Calculated with PBEsol in GPAW, the surface energy and electron affinity of 14 films with (110) faces are collected in the table below.

```json
[
  {"crystal": "HfTiO4(110)", "crystal structure": "I4_1md", "film": "7.1 Å", "surface energy (J/m²)": 1.1, "electron affinity (eV)": 5.049},
  {"crystal": "LiCl(110)", "crystal structure": "rock salt", "film": "5.4 Å", "surface energy (J/m²)": 0.4, "electron affinity (eV)": 1.676},
  {"crystal": "MgSiAs2(110)", "crystal structure": "I-42d", "film": "12.6 Å", "surface energy (J/m²)": 0.7, "electron affinity (eV)": 4.329},
  {"crystal": "SrTe(110)", "crystal structure": "rock salt", "film": "11.7 Å", "surface energy (J/m²)": 0.7, "electron affinity (eV)": 2.691},
  {"crystal": "HgS(110)", "crystal structure": "zinc blende", "film": "12.5 Å", "surface energy (J/m²)": 0.2, "electron affinity (eV)": 5.106},
  {"crystal": "CoNiB2(110)", "crystal structure": "Amm2", "film": "4.1 Å", "surface energy (J/m²)": 2.0, "electron affinity (eV)": 5.365},
  {"crystal": "Ba2CaMoO6(110)", "crystal structure": "Fm-3m", "film": "5.9 Å", "surface energy (J/m²)": 0.9, "electron affinity (eV)": 2.244},
  {"crystal": "BN(110)", "crystal structure": "zinc blende", "film": "12.7 Å", "surface energy (J/m²)": 3.2, "electron affinity (eV)": 4.277},
  {"crystal": "Mg3ZnO4(110)", "crystal structure": "P4/mmm", "film": "4.2 Å", "surface energy (J/m²)": 0.9, "electron affinity (eV)": 2.569},
  {"crystal": "CaTe(110)", "crystal structure": "rock salt", "film": "6.7 Å", "surface energy (J/m²)": 0.7, "electron affinity (eV)": 3.019},
  {"crystal": "CuCl(110)", "crystal structure": "zinc blende", "film": "13.1 Å", "surface energy (J/m²)": -0.1, "electron affinity (eV)": 4.169},
  {"crystal": "SrSe(110)", "crystal structure": "rock salt", "film": "13.2 Å", "surface energy (J/m²)": 0.8, "electron affinity (eV)": 2.325},
  {"crystal": "AlGa2Sb3(110)", "crystal structure": "C222_1", "film": "5.8 Å", "surface energy (J/m²)": 0.7, "electron affinity (eV)": 4.110},
  {"crystal": "LiI(110)", "crystal structure": "rock salt", "film": "6.3 Å", "surface energy (J/m²)": 0.3, "electron affinity (eV)": 2.244}
]
```

Of all entries, BN(110) shows the highest surface energy and CuCl(110) the lowest, with 3.2 J/m² and -0.1 J/m² respectively. Across this set, the electron affinity does not follow the surface energy in any clear way.